### Net spin moments per atom of crystals that contain platinum

We calculated the net spin moments per atom of 11 crystals that contain platinum with LDA in Quantum ESPRESSO 7.5. The results are collected in the table below. All structures had first been relaxed with PBEsol. The properties were then calculated with another method. Only the mean atomic mass does not come from the calculations. It is computed from the formula.

| crystal | structure | mean atomic mass (u) | net moment per atom (μB) |
|---|---|---|---|
| Fe9NiPdPt | Pm | 71.90 | 2.09 |
| Fe9CoPdPt | Pm | 71.92 | 2.19 |
| MnFeNiPt | R3m | 91.14 | 0.97 |
| MnNi2Pt | R-3m | 91.85 | 0.62 |
| CoNiPt | Imm2 | 104.24 | 0.94 |
| Ni2PdPt | R3m | 104.72 | 0.47 |
| Fe3Pd3Pt2 | P-4m2 | 109.62 | 1.32 |
| Ni3Pt2 | C2/m | 113.25 | 0.51 |
| FePt | WC type | 125.46 | 1.55 |
| FeNiPt2 | P4/mmm | 126.17 | 1.15 |
| CoPt | WC type | 127.01 | 1.09 |

The net spin moment per atom does not follow the mean atomic mass in any clear way for these crystals. Averaged over the 6 crystals that contain iron, the net spin moment per atom is 1.54 μB. Averaged over the rest, it is 0.73 μB.